**Calculated density of states near the Fermi level and Fermi velocity of crystals that contain molybdenum**

This exercise uses 10 crystals that contain molybdenum. Their density of states near the Fermi level and Fermi velocity come from calculations with PBE in GPAW 26.7.0. The crystal structures were relaxed beforehand with PBEsol.

| crystal | structure | DOS within 0.2 eV of the Fermi level (states/eV per atom) | mean Fermi velocity (×10⁵ m/s) |
|---|---|---|---|
| HfMoN | P3m1 | 0.309 | 5.718 |
| ZrMoN2 | P-3m1 | 0.315 | 3.593 |
| MoB | Cmcm | 0.446 | 5.778 |
| TaWMo2 | Heusler | 0.456 | 7.283 |
| W3Mo | Cmmm | 0.495 | 7.333 |
| TaMoC2 | P-6m2 | 0.511 | 3.625 |
| TiMoN2 | R-3m | 0.535 | 5.448 |
| WMo | Cmme | 0.551 | 7.342 |
| MoP | I4_1md | 0.599 | 4.021 |
| TaMoN | P3m1 | 0.612 | 5.552 |

Sort the crystals by density of states near the Fermi level. The Fermi velocity then rises and falls without a clear trend. The density of states near the Fermi level ranges from 0.309 states/eV per atom for HfMoN to 0.612 states/eV per atom for TaMoN. HfMoN and ZrMoN2 are almost alike in density of states near the Fermi level, with 0.309 states/eV per atom and 0.315 states/eV per atom. In Fermi velocity they are clearly apart, with 5.718 ×10⁵ m/s and 3.593 ×10⁵ m/s.